I used VASP with r2SCAN to calculate the density of states near the Fermi level and degree of spin polarisation near the Fermi level of the 15 crystals that contain copper in this table. The structures were relaxed beforehand with PBEsol, not with the method used here. The mean atomic mass needs no calculation beyond the formula itself.

```
crystal     structure  DOS within 0.2 eV of the Fermi level (states/eV per atom)  degree of spin polarisation (%)  mean atomic mass (u)
CuSnF6            R-3                                                       0.53                            100.0                 37.03
ZnCo3NiCu3      P-6m2                                                       0.67                             51.0                 61.44
Co2NiCu          Imm2                                                       0.84                             67.7                 60.03
Ni2CuAgPd2       Amm2                                                       0.82                             66.2                 83.61
CoCu4Ag          R-3m                                                       0.34                             16.5                 70.16
Mn2AlCu          Pmmm                                                       0.61                             53.1                 50.10
CuRh          WC type                                                       0.99                             47.2                 83.23
MnCu3N         P4/mmm                                                       0.28                             53.5                 51.92
NiCuIr           P3m1                                                       0.78                              9.6                104.82
CoCu3          P4/mmm                                                       0.48                             44.2                 62.39
CoCu4Pt          R-3m                                                       0.43                             12.2                 84.70
TlCuF4           R-3m                                                       0.57                             77.4                 57.32
AlNi6Cu        P4/mmm                                                       0.76                             52.5                 55.34
CoCu4Ag3         Pmm2                                                       0.33                             11.5                 79.59
MnCu2Sn          Cmcm                                                       0.40                             26.0                 75.19
```

On the whole, the degree of spin polarisation near the Fermi level is lower where the mean atomic mass is higher. An exception is Ni2CuAgPd2: its mean atomic mass is higher than that of CoCu3 (83.61 u against 62.39 u), yet its degree of spin polarisation near the Fermi level is higher (66.2 % against 44.2 %).

Co2NiCu and Mn2AlCu also go against the trend: Co2NiCu has the higher mean atomic mass (60.03 u against 50.10 u), yet its degree of spin polarisation near the Fermi level is higher, 67.7 % against 53.1 % for Mn2AlCu. Ni2CuAgPd2 and CoCu4Pt have nearly the same mean atomic mass (83.61 u and 84.70 u) but clearly different degrees of spin polarisation near the Fermi level: 66.2 % and 12.2 %.